The density and mean nearest-neighbour distance of crystals that contain selenium from calculation

Using UPET and PET-OMat-S, we determined the density and mean nearest-neighbour distance of 6 crystals that contain selenium. The table summarizes these results. Values of the mean atomic mass were taken from the formula of each crystal rather than from the calculations.

\begin{tabular}{lrrr}
\hline
crystal & mean atomic mass (u) & density (g/cm³) & mean nearest-neighbour distance (Å) \\
\hline
MgZn3Se2S2 (Pm) & 55 & 4.057 & 2.414 \\
LiGaSe2 (P-4m2) & 59 & 4.102 & 2.476 \\
GaAgSe2 (Ama2) & 84 & 5.321 & 2.483 \\
MnZn4Se5 (R3m) & 71 & 4.910 & 2.490 \\
ZrZnAg2Se4 (I-42m) & 86 & 5.285 & 2.554 \\
Zn2PbSe2S (P-3m1) & 88 & 6.760 & 2.731 \\
\hline
\end{tabular}

Crystals with a larger mean nearest-neighbour distance mostly showed a higher mean atomic mass as well. Against this tendency, the mean nearest-neighbour distance of MnZn4Se5 (2.490 Å) exceeded that of GaAgSe2 (2.483 Å), while the mean atomic mass of MnZn4Se5, at 71 u, was lower than that of GaAgSe2, at 84 u. A close match in mean nearest-neighbour distance between LiGaSe2 (2.476 Å) and GaAgSe2 (2.483 Å) was not reflected in the mean atomic mass, which was 59 u and 84 u, respectively.